The table below lists the density, density of states near the Fermi level and volume per atom of 11 crystals of space group R3m, calculated with PBEsol in CP2K. From the formula alone follows the mean atomic mass, so this column is not a calculated result.

| crystal | mean atomic mass (u) | density (g/cm³) | DOS within 0.2 eV of the Fermi level (states/eV per atom) | volume per atom (Å³) |
|---|---|---|---|---|
| Zr2Si3Ge3C2 | 50.9 | 4.7 | 0.553 | 17.8 |
| Zr2HfNb2N5 | 61.7 | 9.2 | 0.351 | 11.2 |
| Si4Ge4PbC | 62.2 | 4.9 | 0.234 | 21.0 |
| Si3Ge3Pb2C2 | 74.1 | 6.2 | 0.218 | 19.9 |
| Hf2Nb2C3N | 74.1 | 10.8 | 0.340 | 11.4 |
| Ga3BSb4 | 88.4 | 5.5 | 0.045 | 26.6 |
| ZrHf2AsC | 107.0 | 10.2 | 0.565 | 17.5 |
| Si3Sn2Pb3 | 117.9 | 6.0 | 0.125 | 32.5 |
| SiSn2Pb | 118.2 | 5.8 | 0.137 | 33.6 |
| NiPtTe2 | 127.2 | 9.8 | 0.544 | 21.5 |
| Sr2HgPt | 142.7 | 6.7 | 0.584 | 35.4 |

Among these crystals, the largest volume per atom belongs to Sr2HgPt, at 35.4 Å³, and the smallest to Zr2HfNb2N5, at 11.2 Å³. Crystals with a higher mean atomic mass mostly have a larger volume per atom as well. One case against the tendency: ZrHf2AsC, with a higher mean atomic mass than Si4Ge4PbC (107.0 u against 62.2 u), has a volume per atom of 17.5 Å³, which is smaller than the 21.0 Å³ of Si4Ge4PbC. A mean volume per atom of 13.4 Å³ holds for the 3 crystals that contain hafnium, against 26.0 Å³ for all others. For Zr2HfNb2N5 and Si4Ge4PbC, the mean atomic mass is nearly identical (61.7 u, 62.2 u), while the volume per atom is 11.2 Å³ and 21.0 Å³ respectively.